Calculated values only: volume per atom, heat capacity at 300 K and estimated Vickers hardness of 15 crystals of space group I-4m2 that contain phosphorus, obtained with UPET 0.3.1 at the PET-OMAD-S level.

| crystal | volume per atom (Å³) | isobaric heat capacity at 300 K (J/(K·mol of atoms)) | estimated Vickers hardness (GPa) |
|---|---|---|---|
| Al3PN2 | 13.204 | 18 | 10 |
| In2BP3 | 20.017 | 21 | 6 |
| Al2GaP3 | 20.347 | 21 | 7 |
| Ga3AsP2 | 20.936 | 23 | 6 |
| AlGa2AsP2 | 21.052 | 22 | 6 |
| Al3As2P | 22.038 | 22 | 6 |
| Ga3SbP2 | 22.639 | 23 | 5 |
| AlGa2SbP2 | 22.751 | 22 | 5 |
| GaIn2P3 | 23.569 | 23 | 5 |
| AlIn4P5 | 24.311 | 22 | 5 |
| AlIn2AsP2 | 24.457 | 23 | 5 |
| Al2InSbP2 | 24.723 | 22 | 5 |
| In3AsP2 | 26.321 | 23 | 4 |
| GaIn2Sb2P | 29.327 | 24 | 4 |
| AlIn2Sb2P | 29.465 | 23 | 4 |

Broadly, where the estimated Vickers hardness is higher, the volume per atom is smaller. Al2GaP3 and In2BP3 go against this: Al2GaP3 has the higher estimated Vickers hardness (7 GPa against 6 GPa), yet its volume per atom is larger, 20.347 Å³ against 20.017 Å³.